### Values of formation energy, volume per atom and density in crystals of space group P4/m

Calculations with MACE-MPA-0, run in MACE 0.3.16, provide the formation energy, volume per atom and density of the 17 crystals of space group P4/m below. Unlike the other columns, the mean atomic mass follows directly from the formula, not from the calculations.

\begin{tabular}{lrrrr}
\hline
crystal & formation energy (eV/atom) & volume per atom (Å³) & mean atomic mass (u) & density (g/cm³) \\
\hline
CrReTe6 & 0.23 & 31.99 & 125.5 & 6.513 \\
Co4Ni5Pd & 0.10 & 11.59 & 63.6 & 9.104 \\
Fe5Co4Pd & -0.02 & 12.14 & 62.1 & 8.496 \\
Fe5CoRh4 & -0.05 & 13.30 & 75.0 & 9.360 \\
VCrNi8 & -0.10 & 11.14 & 57.2 & 8.534 \\
Li5LaSi4 & -0.11 & 17.14 & 28.6 & 2.771 \\
CaZrB4C4 & -0.32 & 9.58 & 22.3 & 3.857 \\
LaScB4C4 & -0.39 & 10.28 & 27.5 & 4.443 \\
LaYB4C4 & -0.48 & 10.83 & 31.9 & 4.891 \\
HfGe2SnO6 & -1.87 & 12.87 & 53.8 & 6.949 \\
TaNbAg2O6 & -2.03 & 12.68 & 58.6 & 7.669 \\
ZrNbPb2O6 & -2.31 & 14.24 & 69.5 & 8.097 \\
Sr2ZrPbO6 & -2.61 & 14.89 & 57.0 & 6.351 \\
Na2TaNbO6 & -2.69 & 12.38 & 41.6 & 5.579 \\
Sr2ZrNbO6 & -3.13 & 13.96 & 45.5 & 5.417 \\
Sr4ZrHf2TiO12 & -3.44 & 13.64 & 51.9 & 6.322 \\
Sr2ZrHfO6 & -3.46 & 14.20 & 54.1 & 6.327 \\
\hline
\end{tabular}

As a rule, the density is higher where the mean atomic mass is higher, with some exceptions. CrReTe6 runs against this trend. Its mean atomic mass is higher than that of VCrNi8 (125.5 u against 57.2 u), yet its density is lower (6.513 g/cm³ against 8.534 g/cm³).

The lower density of CrReTe6 compared with VCrNi8 comes from the volume per atom, 31.99 Å³ against 11.14 Å³. This outweighs the heavier atoms of CrReTe6. Of all entries, Fe5CoRh4 has the highest density (9.360 g/cm³) and Li5LaSi4 the lowest density (2.771 g/cm³).